Below are volume per atom, bulk modulus, density and elastic constant C11 of 13 crystals of two elements. All values were calculated in GPAW 26.7.0 with WC.

```
crystal,volume per atom (Å³),bulk modulus (GPa),density (g/cm³),C11 (GPa)
Na3P (ReO3 type),41.113,14,1.0,40.0
MgTe (wurtzite),33.349,37,3.8,52.1
HgTe (zinc blende),34.615,42,7.9,52.2
LiBr (rock salt),20.044,30,3.6,55.3
LaZn (CsCl type),25.154,54,6.7,74.2
Ti3Sn (Cu3Au type),17.415,124,6.3,132.0
ZnAu (CsCl type),15.482,142,14.1,150.8
Si3Ge (P-4m2),20.738,88,3.1,174.5
VZn3 (Cu3Au type),13.385,134,7.7,199.4
NbZn3 (Cu3Au type),14.613,139,8.2,218.0
PdSe (rock salt),17.761,128,8.7,248.5
MnFe (CsCl type),10.807,257,8.5,330.3
TaC (rock salt),11.015,343,14.5,768.1
```

Of all entries, TaC has the highest elastic constant C11 and Na3P the lowest elastic constant C11, at 768.1 GPa and 40.0 GPa. Where the elastic constant C11 is higher, the bulk modulus is mostly higher as well. The trend does not hold for PdSe and ZnAu. PdSe has the higher elastic constant C11, 248.5 GPa against 150.8 GPa, but its bulk modulus is lower, 128 GPa against 142 GPa.